## The formation energy, mean nearest-neighbour distance and density of crystals that contain tantalum as calculated

This table holds calculated formation energy, mean nearest-neighbour distance and density for 21 crystals that contain tantalum. I ran the calculations in MACE at the MACE-MPA-0+D3(BJ) level. The mean atomic mass in the table is not a calculated result. It follows from the formula.

| crystal | structure | mean atomic mass (u) | formation energy (eV/atom) | mean nearest-neighbour distance (Å) | density (g/cm³) |
|---|---|---|---|---|---|
| Lu3TaO7 | Cmmm | 74 | −3.629 | 2.07 | 9.6 |
| LuTaO4 | P2/c | 70 | −3.524 | 1.97 | 9.9 |
| LaTaO4 | P2/c | 64 | −3.475 | 2.01 | 7.7 |
| YScTa2O8 | P2 | 52 | −3.430 | 1.97 | 7.0 |
| YScTaNbO8 | P2 | 45 | −3.337 | 1.97 | 6.0 |
| ScTiTaO6 | P4_2nm | 41 | −3.320 | 1.98 | 5.9 |
| Ba2TaAlO6 | P4/mmm | 58 | −3.168 | 2.15 | 7.3 |
| TaAlO4 | P2/c | 45 | −3.141 | 1.90 | 7.4 |
| TaAlO4 | Cmmm | 45 | −3.103 | 1.94 | 7.2 |
| Li4Ta3NbO12 | R3 | 43 | −2.867 | 1.94 | 6.7 |
| NaTaO3 | R-3 | 50 | −2.830 | 2.01 | 6.5 |
| K3TaNb2O9 | Amm2 | 42 | −2.734 | 2.11 | 5.3 |
| Li2MgTa2O7 | I4/mmm | 43 | −2.728 | 2.03 | 6.0 |
| Ca2TaBiO6 | P2_1/c | 57 | −2.702 | 2.12 | 6.7 |
| Rb2TaNbO6 | Pm | 54 | −2.685 | 2.11 | 6.6 |
| Na3TaNb2O9 | Amm2 | 39 | −2.675 | 2.04 | 5.0 |
| Ba2TaBiO6 | P2_1/c | 76 | −2.671 | 2.20 | 7.9 |
| Li2TaSbO6 | R-3 | 41 | −2.409 | 1.96 | 6.4 |
| TaAgO3 | R3c | 67 | −2.167 | 2.09 | 9.1 |
| TaNbP2 | Pc | 84 | −1.022 | 2.49 | 9.3 |
| TaCuN2 | R-3m | 68 | −0.615 | 1.90 | 9.1 |

In this table the highest density belongs to LuTaO4, with 9.9 g/cm³, and the lowest density to Na3TaNb2O9, with 5.0 g/cm³. Where the mean atomic mass is higher, the density tends to be higher too. I note Ca2TaBiO6 and TaAlO4 (P2/c) as one departure from the rule. The mean atomic mass of Ca2TaBiO6 (57 u) is higher than that of TaAlO4 (P2/c) (45 u), and still its density, 6.7 g/cm³, is lower than 7.4 g/cm³. The volume per atom explains the result. For Ca2TaBiO6 it is 13.993 Å³, for TaAlO4 (P2/c) only 10.162 Å³, and this outweighs the heavier atoms of Ca2TaBiO6, so Ca2TaBiO6 is the less dense of the two.